Static permittivity, shear modulus and longitudinal speed of sound of crystals of space group Cmcm

Using VASP 6.6.1 at the PBEsol level, the static permittivity, shear modulus and longitudinal speed of sound were computed for 16 crystals of space group Cmcm, and the table below reports them.

```
crystal   static relative permittivity  shear modulus (GPa)  longitudinal speed of sound (km/s)
CsNaCl2                           6.61                   10                               3.184
Li4SiO4                           6.92                   56                               8.303
BaSO4                             7.04                   17                               4.293
Li4SnO4                           7.50                   42                               6.020
CsKCl2                            8.52                    5                               2.791
MgZnHF3                           9.06                   39                               6.057
VInO4                             9.21                   42                               5.421
VAlO4                             9.35                   70                               7.551
CdSO4                             9.53                   28                               4.715
VGaO4                            10.81                   58                               6.374
Li2SeO4                          10.85                   26                               5.079
Na2SnO3                          13.48                   27                               4.927
ScVO4                            14.45                   46                               6.595
BaSr2O3                          17.55                   40                               4.953
TlCl                             22.68                    7                               2.099
SnSbClO2                         44.43                   29                               4.128
```

- The highest longitudinal speed of sound in this set belongs to Li4SiO4 (8.303 km/s), and the lowest longitudinal speed of sound belongs to TlCl (2.099 km/s).
- In general, a higher longitudinal speed of sound goes along with a higher shear modulus in these crystals, with some exceptions.
- The comparison between Li2SeO4 and SnSbClO2 departs from this pattern, since Li2SeO4 has the higher longitudinal speed of sound, 5.079 km/s against 4.128 km/s, while its shear modulus is lower, 26 GPa against 29 GPa.